The lattice parameter a and density of crystals with the cubic perovskite structure that contain oxygen

I ran MACE-MPA-0+D3(BJ) calculations in MACE for 10 crystals with the cubic perovskite structure that contain oxygen, and the table below gives the lattice parameter a and density that came out of them. Unlike the other columns, the mean atomic mass was not calculated but simply taken from the formula.

```
crystal   a (Å)  mean atomic mass (u)  density (g/cm³)
MgTiO3   3.8229                  24.0             3.57
LiNbO3   3.9762                  29.6             3.91
CaZrO3   4.1396                  35.9             4.20
KNbO3    4.0332                  36.0             4.56
SrZrO3   4.1742                  45.4             5.18
LaScO3   4.0463                  46.4             5.81
BaZrO3   4.2332                  55.3             6.05
SrSnO3   4.0833                  50.9             6.20
LiTaO3   3.9462                  47.2             6.37
TaAgO3   3.9869                  67.4             8.83
```

Of all the crystals in the table, TaAgO3 has the highest density, at 8.83 g/cm³, while MgTiO3 has the lowest, at 3.57 g/cm³. The density and the mean atomic mass broadly go together here, so that a higher density usually comes with a higher mean atomic mass. LiTaO3 and BaZrO3 go against the trend. With a density of 6.37 g/cm³, LiTaO3 lies above BaZrO3 at 6.05 g/cm³, while its mean atomic mass is lower, at 47.2 u against 55.3 u. You might expect BaZrO3 to be denser than LiTaO3, given its heavier atoms. It is less dense because those atoms take up more room, 15.2 Å³ per atom against 12.3 Å³. As density is the mean atomic mass divided by the volume per atom, the volume difference outweighs the mass difference. With each step down the group for the one element that changes, the density increases, as the series CaZrO3 4.20 g/cm³, SrZrO3 5.18 g/cm³, BaZrO3 6.05 g/cm³ shows.